We calculate the Young's modulus, mean nearest-neighbour distance and transverse speed of sound of 9 crystals that contain lead with PET-OMAD-S, using UPET, and collect the results in the table below.

```
crystal	structure	Young's modulus (GPa)	mean nearest-neighbour distance (Å)	transverse speed of sound (km/s)
SiPb2	fluorite	15.78	3.02	0.80
PtPbTeSe	R3m	38.81	2.75	1.15
Hg2Pb6Se5S3	Pm	42.09	2.73	1.41
ZnPbSe2	R-3m	54.48	2.76	1.61
Pb2SeS	P4/mmm	61.26	3.00	1.71
Ge2Pb	P-3m1	52.76	2.54	1.72
Sn2Pb2TeSe3	P4/mmm	57.51	3.06	1.73
GePb4C3	Amm2	78.48	2.35	1.82
Mg8Ge3Pb	Pm-3m	78.14	2.79	2.91
```

Across the table, the mean nearest-neighbour distance does not follow the transverse speed of sound in any clear way.